Point defects in crystals that contain tungsten compared by maximum shift of a host atom and density of states near the Fermi level

The table lists the maximum shift of a host atom and density of states near the Fermi level of 8 point defects in crystals that contain tungsten, calculated with PBE+D3(BJ) in GPAW.

| crystal | crystal structure | defect | max. shift of a host atom (Å) | DOS within 0.4 eV of the Fermi level (states/eV per atom) |
|---|---|---|---|---|
| TaWS4 | P-6m2 | Ta-on-W antisite, cell of 24 atoms | 0.03 | 0.44 |
| TaW3SeS7 | P3m1 | W vacancy (site 2 of 3), cell of 35 atoms | 0.31 | 0.28 |
| W3MoTe8 | Pm | Te vacancy (site 1 of 8), cell of 23 atoms | 0.32 | 0.36 |
| ZrWS4 | P-6m2 | W interstitial, cell of 25 atoms | 2.68 | 0.29 |
| Ta2ReWS8 | Pmm2 | Ta vacancy (site 2 of 2), cell of 23 atoms | 0.08 | 0.53 |
| TaWSe2S2 | P-6m2 | Ta vacancy, cell of 23 atoms | 0.07 | 0.38 |
| TaW2MoS8 | P-6m2 | W vacancy, cell of 35 atoms | 0.08 | 0.38 |
| NbWSe4 | Pmmn | Nb vacancy, cell of 23 atoms | 0.06 | 0.57 |

- The extremes of maximum shift of a host atom are the W interstitial in ZrWS4 with 2.68 Å and the Ta-on-W antisite in TaWS4 with 0.03 Å.
- Where the maximum shift of a host atom is larger, the density of states near the Fermi level is mostly lower.
- The Ta vacancy in Ta2ReWS8 and the Ta vacancy in TaWSe2S2 go against this: the Ta vacancy in Ta2ReWS8 has the larger maximum shift of a host atom (0.08 Å against 0.07 Å), yet its density of states near the Fermi level is higher (0.53 states/eV per atom against 0.38 states/eV per atom).